# Calculated lattice parameter a and maximum zone-centre phonon frequency without LO shift for crystals of the CsCl type that contain molybdenum

This table gives computed lattice parameter a and maximum zone-centre phonon frequency without LO shift for 7 crystals of the CsCl type that contain molybdenum. The calculations used EAM as implemented in LAMMPS.

<table>
<tr><th>crystal</th><th>a (Å)</th><th>max. phonon at Γ, no LO shift (cm⁻¹)</th></tr>
<tr><td>TiMo</td><td>3.1995</td><td>247.08</td></tr>
<tr><td>CoMo</td><td>3.0149</td><td>236.86</td></tr>
<tr><td>NiMo</td><td>3.0182</td><td>231.86</td></tr>
<tr><td>WMo</td><td>3.1681</td><td>195.50</td></tr>
<tr><td>AgMo</td><td>3.2028</td><td>194.07</td></tr>
<tr><td>TaMo</td><td>3.2220</td><td>173.79</td></tr>
<tr><td>AuMo</td><td>3.2162</td><td>152.71</td></tr>
</table>

Crystals with a higher maximum zone-centre phonon frequency without LO shift tend to have a smaller lattice parameter a. The trend is not strict. The trend does not hold for TiMo and NiMo. TiMo has a maximum zone-centre phonon frequency without LO shift of 247.08 cm⁻¹, which is higher than the 231.86 cm⁻¹ of NiMo. Its lattice parameter a of 3.1995 Å is still larger than the 3.0182 Å of NiMo. TaMo has the largest lattice parameter a in the table, at 3.2220 Å. CoMo has the smallest, at 3.0149 Å.